## Point defects in crystals that contain nitrogen: maximum shift of a host atom, outward shift of the neighbours and defect formation energy

This data set lists the maximum shift of a host atom, outward shift of the neighbours and defect formation energy of 15 point defects in crystals that contain nitrogen. All values were calculated with MACE-MPA-0+D3(BJ) in MACE.

```json
[
  {"crystal": "Sc2GaN3", "crystal structure": "P-3m1", "defect": "N vacancy (next to 3 Ga and 3 Sc), −0.5% biaxial strain in the (0001) plane, cell of 23 atoms", "max. shift of a host atom (Å)": 0.041, "mean outward shift of neighbours (Å)": 0.038, "defect formation energy (eV)": 2.987},
  {"crystal": "ScInN2", "crystal structure": "Amm2", "defect": "Sc-on-In antisite (site 2 of 3), cell of 24 atoms", "max. shift of a host atom (Å)": 0.071, "mean outward shift of neighbours (Å)": -0.042, "defect formation energy (eV)": -4.650},
  {"crystal": "Ga2In3N5", "crystal structure": "R3m", "defect": "In vacancy (site 1 of 3), cell of 29 atoms", "max. shift of a host atom (Å)": 0.089, "mean outward shift of neighbours (Å)": -0.009, "defect formation energy (eV)": 5.829},
  {"crystal": "Sc4InN5", "crystal structure": "I4/m", "defect": "N vacancy (next to 1 In and 5 Sc), cell of 29 atoms", "max. shift of a host atom (Å)": 0.123, "mean outward shift of neighbours (Å)": 0.069, "defect formation energy (eV)": 3.249},
  {"crystal": "Sc3InN4", "crystal structure": "Pmmm", "defect": "Sc vacancy (site 2 of 2), cell of 31 atoms", "max. shift of a host atom (Å)": 0.123, "mean outward shift of neighbours (Å)": 0.119, "defect formation energy (eV)": 7.960},
  {"crystal": "Th2SeN2", "crystal structure": "I4/mmm", "defect": "Se vacancy, cell of 24 atoms", "max. shift of a host atom (Å)": 0.155, "mean outward shift of neighbours (Å)": -0.031, "defect formation energy (eV)": 3.722},
  {"crystal": "Ge3N4", "crystal structure": "P31c", "defect": "N vacancy (site 3 of 4), cell of 27 atoms", "max. shift of a host atom (Å)": 0.170, "mean outward shift of neighbours (Å)": -0.129, "defect formation energy (eV)": 2.150},
  {"crystal": "Sc3In2N5", "crystal structure": "C2/m", "defect": "Sc vacancy (site 1 of 2), cell of 29 atoms", "max. shift of a host atom (Å)": 0.174, "mean outward shift of neighbours (Å)": 0.154, "defect formation energy (eV)": 6.895},
  {"crystal": "Y2InN3", "crystal structure": "Immm", "defect": "Y vacancy, cell of 29 atoms", "max. shift of a host atom (Å)": 0.193, "mean outward shift of neighbours (Å)": 0.165, "defect formation energy (eV)": 7.165},
  {"crystal": "HfNCl", "crystal structure": "R-3m", "defect": "Hf vacancy, +1.6% biaxial strain in the (0001) plane, cell of 23 atoms", "max. shift of a host atom (Å)": 0.207, "mean outward shift of neighbours (Å)": 0.162, "defect formation energy (eV)": 10.755},
  {"crystal": "AlGa5P3N3", "crystal structure": "P3m1", "defect": "Ga vacancy (site 3 of 5), cell of 47 atoms", "max. shift of a host atom (Å)": 0.208, "mean outward shift of neighbours (Å)": 0.066, "defect formation energy (eV)": 2.957},
  {"crystal": "Al2GaN3", "crystal structure": "Cm", "defect": "Ga vacancy (site 2 of 2), cell of 35 atoms", "max. shift of a host atom (Å)": 0.223, "mean outward shift of neighbours (Å)": 0.145, "defect formation energy (eV)": 6.809},
  {"crystal": "Si2N2O", "crystal structure": "Cmc2_1", "defect": "O vacancy, cell of 29 atoms", "max. shift of a host atom (Å)": 0.275, "mean outward shift of neighbours (Å)": -0.247, "defect formation energy (eV)": 6.141},
  {"crystal": "YAl2GaN4", "crystal structure": "P3m1", "defect": "N vacancy (next to 3 Al and 1 Ga), cell of 31 atoms", "max. shift of a host atom (Å)": 0.327, "mean outward shift of neighbours (Å)": -0.051, "defect formation energy (eV)": 4.478},
  {"crystal": "Ga2InN3", "crystal structure": "P6_3mc", "defect": "Ga vacancy (site 1 of 2), cell of 35 atoms", "max. shift of a host atom (Å)": 0.379, "mean outward shift of neighbours (Å)": 0.262, "defect formation energy (eV)": 6.975}
]
```

Sorting the table by defect formation energy shows that the outward shift of the neighbours is mostly larger where the defect formation energy is higher, though not in every case. The O vacancy in Si2N2O and the Ga vacancy in AlGa5P3N3 go against this tendency. The defect formation energy of the O vacancy in Si2N2O is higher (6.141 eV compared with 2.957 eV), but its outward shift of the neighbours, at −0.247 Å, is smaller than the 0.066 Å of the Ga vacancy in AlGa5P3N3. The values of outward shift of the neighbours span from −0.247 Å (the O vacancy in Si2N2O) up to 0.262 Å (the Ga vacancy in Ga2InN3).

Defect energies are given for neutral defects, with atoms exchanged with the pure elements.